Crystals of space group Fm-3m that contain platinum and their band gap and formation energy

This table collects calculated band gap and formation energy for 10 crystals of space group Fm-3m that contain platinum, obtained with r2SCAN as implemented in GPAW 26.7.0. From the formula alone follows the mean atomic mass, so this column is not a calculated result.

<table>
<tr><th>crystal</th><th>band gap (eV)</th><th>formation energy (eV/atom)</th><th>mean atomic mass (u)</th></tr>
<tr><td>Cs2PtI6</td><td>0.71</td><td>-1.138</td><td>136</td></tr>
<tr><td>Na2PtH6</td><td>3.94</td><td>-0.435</td><td>27</td></tr>
<tr><td>K2PtCl6</td><td>2.02</td><td>-1.456</td><td>54</td></tr>
<tr><td>Co7Pt</td><td>0.00</td><td>-0.033</td><td>76</td></tr>
<tr><td>Cs2PtBr6</td><td>1.57</td><td>-1.365</td><td>104</td></tr>
<tr><td>CoPt7</td><td>0.00</td><td>-0.082</td><td>178</td></tr>
<tr><td>Rb2PtCl6</td><td>2.11</td><td>-1.489</td><td>64</td></tr>
<tr><td>K2PtBr6</td><td>1.31</td><td>-1.284</td><td>84</td></tr>
<tr><td>Li2PtCl6</td><td>1.88</td><td>-1.104</td><td>47</td></tr>
<tr><td>Ag2PtCl6</td><td>1.65</td><td>-0.507</td><td>69</td></tr>
</table>

In general, a larger band gap goes with a lower mean atomic mass in this table, though not in every case. For Cs2PtBr6 and Co7Pt, the tendency is reversed. Although Cs2PtBr6 has the larger band gap (1.57 eV against 0.00 eV), its mean atomic mass of 104 u is higher than that of Co7Pt, 76 u.